The table below covers 7 point defects in crystals that contain aluminium. The maximum gap near the Fermi level and defect formation energy in it were calculated with PBE, using VASP.

| crystal | crystal structure | defect | max. gap near the Fermi level (eV) | defect formation energy (eV) |
|---|---|---|---|---|
| AlGaIn2N4 | Pm | In-on-Ga antisite, cell of 32 atoms | 0.8 | 1.329 |
| Al2S3 | P6_1 | O interstitial, cell of 31 atoms | 2.9 | -1.494 |
| LaYAl2O6 | R32 | Y-on-La antisite, cell of 40 atoms | 4.7 | 0.022 |
| ScAlGa2N4 | P3m1 | Ga-on-Sc antisite, cell of 32 atoms | 2.2 | 2.156 |
| AlBN2 | Cm | B-on-Al antisite (4-fold site), cell of 32 atoms | 2.3 | 1.254 |
| ScAlMgO4 | R3m | Mg interstitial, +0.5% biaxial strain in the (0001) plane, cell of 29 atoms | 3.7 | 4.501 |
| AlGa5As6 | Cm | F interstitial, cell of 37 atoms | 0.3 | -2.127 |

Among these crystals, the Mg interstitial in ScAlMgO4 has the highest defect formation energy, 4.501 eV, while the F interstitial in AlGa5As6 has the lowest, -2.127 eV. For maximum gap near the Fermi level and defect formation energy, there's no clear pattern across the table. So the defects are taken as neutral, and each energy refers to atoms being exchanged with the pure elements.